Crystals of three elements: longitudinal speed of sound, shear modulus and Debye temperature

The table lists the longitudinal speed of sound, shear modulus and Debye temperature of 10 crystals of three elements, all calculated with MACE-MPA-0 in MACE 0.3.16.

| crystal | structure | longitudinal speed of sound (km/s) | shear modulus (GPa) | elastic Debye temperature (K) |
|---|---|---|---|---|
| HfNbO4 | P2_1/c | 6.402 | 72.8 | 451 |
| CoNi3Pd2 | C2 | 5.255 | 65.6 | 371 |
| Fe6NiPt | P4/mmm | 5.385 | 63.9 | 369 |
| Al3CoNi | Imm2 | 6.267 | 54.2 | 464 |
| Ga2BP3 | P3m1 | 6.218 | 43.0 | 429 |
| Mn3Al5Ag2 | P4/mmm | 5.353 | 42.3 | 367 |
| Li6BiAs | P4/mmm | 3.955 | 25.2 | 320 |
| Al6Cu5Ag | Pmmm | 4.888 | 24.3 | 286 |
| HgCdSe2 | P4/mmm | 3.161 | 20.9 | 186 |
| In3AgAu | C2 | 2.463 | 7.0 | 103 |

Where the Debye temperature is higher, the shear modulus tends to be higher too. The tendency fails for Al3CoNi against CoNi3Pd2: the Debye temperature of Al3CoNi is higher (464 K versus 371 K), and still its shear modulus is lower (54.2 GPa versus 65.6 GPa). Compare also Ga2BP3 and Fe6NiPt: the Debye temperature is 429 K for Ga2BP3 and 369 K for Fe6NiPt, so Ga2BP3 has the higher Debye temperature. The shear modulus, however, is lower for Ga2BP3 (43.0 GPa) than for Fe6NiPt (63.9 GPa). HfNbO4 has the highest shear modulus in the table, 72.8 GPa, and In3AgAu has the lowest shear modulus, 7.0 GPa. The 3 crystals that contain nickel have a mean shear modulus of 61.2 GPa, while the others average 33.6 GPa.